Exercise: comparing shear modulus, refractive index, maximum zone-centre phonon frequency without LO shift and density across crystals that contain lutetium

Here we look at 13 crystals that contain lutetium. Their shear modulus, refractive index, maximum zone-centre phonon frequency without LO shift and density were calculated with PBEsol, using the unnamed plane-wave code, and are collected in the table.

| crystal | structure | shear modulus (GPa) | long-wavelength refractive index | max. phonon at Γ, no LO shift (cm⁻¹) | density (g/cm³) |
|---|---|---|---|---|---|
| RbLuAsI | R3m | 16.4 | 2.5 | 170.9 | 5.84 |
| LaLuSe3 | Pnma | 27.6 | 2.9 | 206.2 | 6.93 |
| LaLuF6 | P2/m | 33.8 | 1.6 | 448.9 | 5.70 |
| LuYF6 | P2/m | 43.9 | 1.6 | 459.7 | 5.57 |
| LuScF6 | P2/m | 43.2 | 1.6 | 503.0 | 5.40 |
| LuSc2F9 | Cmmm | 39.3 | 1.5 | 621.9 | 3.49 |
| LaLuO3 | P-6m2 | 39.3 | 1.9 | 623.9 | 6.13 |
| LuGaIn2O6 | P-6m2 | 56.1 | 2.2 | 679.1 | 7.42 |
| Lu2Zr2O7 | Fd-3m | 92.0 | 2.2 | 774.5 | 7.73 |
| Lu3NbO7 | Pnma | 80.2 | 2.2 | 898.1 | 8.81 |
| LuTaO4 | Cmc2_1 | 65.0 | 2.2 | 910.6 | 8.96 |
| Lu2Si2O7 | C2/m | 66.0 | 1.8 | 1079.7 | 6.26 |
| Lu3Si5N9O | Pbcm | 110.6 | 2.3 | 1171.0 | 6.46 |

The highest maximum zone-centre phonon frequency without LO shift in the table is that of Lu3Si5N9O, at 1171.0 cm⁻¹. At the other end stands RbLuAsI, with 170.9 cm⁻¹. Crystals with a higher shear modulus mostly have a higher maximum zone-centre phonon frequency without LO shift as well.

A case that runs against it is LuYF6, whose shear modulus of 43.9 GPa exceeds the 39.3 GPa of LaLuO3, while its maximum zone-centre phonon frequency without LO shift of 459.7 cm⁻¹ is lower than the value for LaLuO3, 623.9 cm⁻¹. Likewise, Lu2Zr2O7 and LuTaO4 do not follow the tendency. For Lu2Zr2O7 we find a shear modulus of 92.0 GPa and a maximum zone-centre phonon frequency without LO shift of 774.5 cm⁻¹, for LuTaO4 a shear modulus of 65.0 GPa and a maximum zone-centre phonon frequency without LO shift of 910.6 cm⁻¹. So Lu2Zr2O7 has the higher shear modulus, while its maximum zone-centre phonon frequency without LO shift is lower. Averaged over the 7 crystals that contain oxygen, the maximum zone-centre phonon frequency without LO shift is 876.7 cm⁻¹, against 401.8 cm⁻¹ for the remaining crystals.